### Crystals that contain selenium: density, volume per atom and minimum direct gap

For 10 crystals that contain selenium, the density, volume per atom and minimum direct gap were calculated with RPBE+D3 in GPAW 26.7.0 and are given in the table. Mean atomic masses are taken from the chemical formula and are not results of the calculations.

| crystal | density (g/cm³) | volume per atom (Å³) | minimum direct gap (eV) | mean atomic mass (u) |
|---|---|---|---|---|
| Bi2Te2Se (R3m) | 7.54 | 33.138 | 0.5 | 150.43 |
| GaTlTeSe (R3m) | 6.42 | 31.059 | 0.2 | 120.17 |
| GaInTeSe (R3m) | 5.29 | 30.711 | 0.4 | 97.78 |
| GaInSe2 (P6_3mc) | 5.12 | 27.793 | 0.4 | 85.62 |
| SnSe2 (P6_3mc) | 5.66 | 27.064 | 0.8 | 92.22 |
| Ga4TeSe2S (P3m1) | 4.75 | 26.093 | 0.7 | 74.56 |
| GaSe (P6_3/mmc) | 4.84 | 25.489 | 0.8 | 74.35 |
| GaSe (R3m) | 4.85 | 25.433 | 0.8 | 74.35 |
| Ga2SeS (P-3m1) | 4.34 | 23.985 | 1.1 | 62.62 |
| ZnSe (wurtzite) | 5.24 | 22.886 | 1.5 | 72.18 |

The volume per atom mostly decreases as the minimum direct gap increases. An exception is Bi2Te2Se: its minimum direct gap is larger than that of GaInTeSe (0.5 eV against 0.4 eV), yet its volume per atom is larger (33.138 Å³ against 30.711 Å³). A minimum direct gap of 1.5 eV is calculated for ZnSe, the largest value in the table. The smallest, 0.2 eV, belongs to GaTlTeSe.